Using VASP 6.6.1 and PBE+D3(BJ), the density, formation energy and mean nearest-neighbour distance were calculated for 8 crystals that contain tin, as listed in the table below. The mean atomic mass in the table is not a calculated result. It follows directly from the formula.

```
crystal	structure	density (g/cm³)	mean atomic mass (u)	formation energy (eV/atom)	mean nearest-neighbour distance (Å)
ZrSnN2Cl2	C2/m	4.9	51.47	-1.09	2.315
MoSnS4	C2/m	4.7	57.15	-0.44	2.441
TaSnS4	P3m1	5.7	71.32	-0.79	2.518
HfSnP2Cl2	Pm	5.5	71.67	-0.76	2.432
TaSnSeS3	Pm	5.9	79.14	-0.72	2.494
Sn3Se4S2	Cm	5.5	81.79	-0.41	2.655
W3SnSe4S4	Pmm2	7.7	92.86	-0.46	2.476
HfSn3Se8	P2/m	6.4	97.20	-0.58	2.705
```

A larger mean nearest-neighbour distance tends to come with a higher mean atomic mass in this table. It does not hold for TaSnS4 and W3SnSe4S4. Here the crystal with the larger mean nearest-neighbour distance, TaSnS4 (2.518 Å against 2.476 Å), is also the one whose mean atomic mass is lower (71.32 u against 92.86 u). Looking at the mean nearest-neighbour distance, ZrSnN2Cl2 is at the low end of the table with 2.315 Å and HfSn3Se8 at the high end with 2.705 Å.